### Gap between filled and empty levels and change in volume per atom for a set of point defects in crystals that contain germanium

The values in the table below are the gap between filled and empty levels and change in volume per atom of 8 point defects in crystals that contain germanium, calculated with PBEsol using GPAW 26.7.0.

<table>
<tr><th>crystal</th><th>crystal structure</th><th>defect</th><th>gap between filled and empty levels (eV)</th><th>change in volume (%)</th></tr>
<tr><td>GeO2</td><td>P3_221</td><td>5.56% N</td><td>1.08</td><td>0.082</td></tr>
<tr><td>Sr3Ge2As4</td><td>P2_1/c</td><td>P-doped, cell of 36 atoms</td><td>0.70</td><td>-0.491</td></tr>
<tr><td>TiGe3O8</td><td>C2/m</td><td>12.5% N</td><td>0.53</td><td>1.616</td></tr>
<tr><td>Si7Ge3</td><td>R3m</td><td>Sn-doped, cell of 30 atoms</td><td>0.32</td><td>1.534</td></tr>
<tr><td>Ge3SnSe8</td><td>P-4</td><td>In-doped, cell of 24 atoms</td><td>0.00</td><td>-1.583</td></tr>
<tr><td>Si3Ge5</td><td>Pmm2</td><td>Ga-doped, cell of 32 atoms</td><td>0.00</td><td>0.009</td></tr>
<tr><td>Si3Ge</td><td>Pmm2</td><td>5.56% Ga</td><td>0.00</td><td>0.740</td></tr>
<tr><td>SiGe</td><td>Pmma</td><td>In-doped, cell of 32 atoms</td><td>0.00</td><td>1.731</td></tr>
</table>

If you separate out the 4 crystals that contain silicon, their mean gap between filled and empty levels is 0.08 eV, against 0.58 eV for the remaining ones. Sorting the table by gap between filled and empty levels does not bring the change in volume per atom into any recognisable order.